## Calculated substitution energy and maximum gap near the Fermi level for hafnium-doped crystals

This file covers 8 hafnium-doped crystals. Their substitution energy and maximum gap near the Fermi level are results of calculations with r2SCAN+D3(BJ)-ATM in the unnamed code, not measured values.

```json
[
  {"crystal": "CuInS2", "crystal structure": "I-42d", "defect": "Hf-doped, cell of 32 atoms", "substitution energy (eV)": -0.81, "max. gap near the Fermi level (eV)": 0.605},
  {"crystal": "TiS2", "crystal structure": "CdI2 type", "defect": "Hf-doped, cell of 27 atoms", "substitution energy (eV)": -0.71, "max. gap near the Fermi level (eV)": 0.265},
  {"crystal": "BaSrZr2O6", "crystal structure": "I-42m", "defect": "Hf-doped, cell of 40 atoms", "substitution energy (eV)": -0.28, "max. gap near the Fermi level (eV)": 4.119},
  {"crystal": "ZrO2", "crystal structure": "rutile", "defect": "Hf-doped, cell of 24 atoms", "substitution energy (eV)": -0.22, "max. gap near the Fermi level (eV)": 4.183},
  {"crystal": "ScTaO4", "crystal structure": "Pnc2", "defect": "Hf-doped, cell of 24 atoms", "substitution energy (eV)": 1.42, "max. gap near the Fermi level (eV)": 3.866},
  {"crystal": "ScPtSb", "crystal structure": "half-Heusler", "defect": "Hf-doped, cell of 48 atoms", "substitution energy (eV)": 1.59, "max. gap near the Fermi level (eV)": 0.788},
  {"crystal": "MgO", "crystal structure": "rock salt", "defect": "Hf-doped, cell of 54 atoms", "substitution energy (eV)": 5.07, "max. gap near the Fermi level (eV)": 5.516},
  {"crystal": "CaF2", "crystal structure": "fluorite", "defect": "Hf-doped, cell of 24 atoms", "substitution energy (eV)": 5.48, "max. gap near the Fermi level (eV)": 7.327}
]
```

As a tendency, the maximum gap near the Fermi level is larger for crystals whose substitution energy is higher. The tendency does not hold for Hf-doped ScPtSb and Hf-doped BaSrZr2O6. Although the substitution energy of Hf-doped ScPtSb is higher (1.59 eV compared with −0.28 eV), its maximum gap near the Fermi level, 0.788 eV, is smaller than that of Hf-doped BaSrZr2O6, 4.119 eV. All defects in this set are neutral. Their energies refer to exchange of atoms with the pure elements.